The table lists 13 point defects in crystals that contain molybdenum. For each, the change in volume per atom, distance to the site's neighbours and density of states near the Fermi level come from r2SCAN calculations run in the unnamed plane-wave code.

```
crystal     crystal structure                      defect  change in volume (%)  mean distance to neighbours (Å)  DOS within 0.4 eV of the Fermi level (states/eV per atom)
TiMo2SiC4                P3m1                      25% Ta                  1.43                            2.046                                                        0.5
Ir3Mo                P6_3/mmc  Co-doped, cell of 24 atoms                 −1.01                            2.696                                                        0.6
Co3Mo                P6_3/mmc  Mn-doped, cell of 24 atoms                 −0.66                            2.533                                                        0.9
TiCo3Ir3Mo                 Pm                    16.7% Ru                 −0.33                            2.628                                                        0.8
Mo5Ge3                 I4/mcm                    16.7% In                  3.29                            2.747                                                        0.6
K2RuMoO6               P4/mmm  Ga-doped, cell of 40 atoms                  0.01                            1.999                                                        0.3
TiAl4Mo                  Amm2  Si-doped, cell of 36 atoms                 −0.39                            2.789                                                        0.6
TiTa4Mo5               P4/mmm  Hf-doped, cell of 40 atoms                  0.70                            2.805                                                        0.9
Al5Mo                    R-3c                      10% Ga                  0.13                            2.784                                                        0.2
WMo                      C2/m   V-doped, cell of 24 atoms                 −0.67                            2.718                                                        0.5
Al8Mo3                   C2/m  Ge-doped, cell of 33 atoms                 −0.01                            2.772                                                        0.2
ZrMoN2                  P-6m2                     8.33% W                 −0.02                            2.104                                                        0.4
TaMoN2                    P-6  In-doped, cell of 36 atoms                  1.41                            2.246                                                        0.4
```

The density of states near the Fermi level does not follow the change in volume per atom in any clear way in this set.